### Calculated band gaps of crystals that contain oxygen

Table entries give the band gaps for 18 crystals that contain oxygen. These values come from PW91 calculations carried out in SIESTA 5.4.2. Before these calculations, all structures were relaxed with PBE. Unlike the other columns, the mean atomic mass comes from the formula alone. Whether each of these crystals can actually be made is not shown by such calculations. Some are known only on paper.

```
crystal    structure  mean atomic mass (u)  band gap (eV)
ZnP2O6          C2/c                    25          4.633
TaNb2CO2          Cm                    68          0.000
TaVO5         P2_1/m                    45          1.496
TiNbO4         I-4m2                    34          0.000
Hf3GeO8         Amm2                    61          2.196
AgReO4        I4_1/a                    60          2.479
Sr2NbRuO6     P4/mmm                    47          0.000
BaSrZr2O6      Fm-3m                    50          3.126
Ba2ZrMnO6     P4/mmm                    52          0.000
BaSrHf2O6      Fm-3m                    68          3.586
ZrHf2TiO8      P-4m2                    52          2.294
SrZrO3          Pnma                    45          3.629
ScTaPb2O6     P4/mmm                    74          2.062
TiVO4          I-4m2                    27          0.000
Sr2ZrMnO6     P4/mmm                    42          0.000
Zr3HfO8         Pmmm                    48          3.417
SiO2          rutile                    20          4.767
Sr2ZrNbO6     P4/mmm                    46          0.000
```

No clear trend connects the band gap with the mean atomic mass here. A mean band gap of 0.000 eV is found for the 4 crystals that contain niobium. The rest of the table gives a mean of 2.406 eV.